### Results for point defects in crystals that contain oxygen, maximum atomic spin moment and gap between filled and empty levels

Below, the maximum atomic spin moment and gap between filled and empty levels of 14 point defects in crystals that contain oxygen are shown. These values were obtained from BLYP calculations in VASP. For the structures, an earlier relaxation with PBE was used.

| crystal | crystal structure | defect | max. spin moment of an atom (μB) | gap between filled and empty levels (eV) |
|---|---|---|---|---|
| Na2SO4 | Fddd | S vacancy, cell of 27 atoms | 1.231 | 1.77 |
| ZrHfSiGeO8 | I-4 | Nb-doped, cell of 48 atoms | 0.841 | 1.08 |
| ZrHfGe2O8 | I-4 | Ge vacancy (site 1 of 2), cell of 23 atoms | 0.592 | 0.34 |
| GeO2 | P4_2/mnm | N-doped, cell of 24 atoms | 0.577 | 0.74 |
| TaNbO5 | Pmc2_1 | 10% N | 0.538 | 0.40 |
| Ta2O5 | Cmmm | 5% N | 0.462 | 0.80 |
| Al2O3 | R-3c | Al vacancy, cell of 39 atoms | 0.376 | 0.00 |
| TiSi2O6 | C2 | P-doped, cell of 36 atoms | 0.358 | 1.01 |
| BaZrO3 | cubic perovskite | 8.33% As | 0.329 | 0.00 |
| NaScO2 | R-3m | Sc vacancy, cell of 27 atoms | 0.312 | 0.00 |
| Y2Si2O7 | C2/m | Y vacancy, cell of 32 atoms | 0.302 | 0.00 |
| SnO2 | Pbcn | Ga-doped, cell of 24 atoms | 0.259 | 0.02 |
| SrTiO3 | R3m | Bi-doped, cell of 35 atoms | 0.189 | 0.23 |
| Hf2SiGeO8 | I-4 | In-doped, cell of 24 atoms | 0.084 | 0.00 |

The maximum atomic spin moment and the gap between filled and empty levels tend to rise together. A larger maximum atomic spin moment is mostly found with a larger gap between filled and empty levels. The Ge vacancy in ZrHfGe2O8 is an exception. Its maximum atomic spin moment is larger than that of P-doped TiSi2O6 (0.592 μB against 0.358 μB). Yet its gap between filled and empty levels, 0.34 eV, is smaller than that of P-doped TiSi2O6, 1.01 eV. The Al vacancy in Al2O3 and Bi-doped SrTiO3 form a further exception. Maximum atomic spin moment: 0.376 μB for the Al vacancy in Al2O3, 0.189 μB for Bi-doped SrTiO3. So the larger maximum atomic spin moment belongs to the Al vacancy in Al2O3. Gap between filled and empty levels: 0.00 eV for the Al vacancy in Al2O3, 0.23 eV for Bi-doped SrTiO3. Against the tendency, the gap between filled and empty levels of the Al vacancy in Al2O3 is smaller. At the top of the range in maximum atomic spin moment stands the S vacancy in Na2SO4, with 1.231 μB. At the bottom stands In-doped Hf2SiGeO8, with 0.084 μB.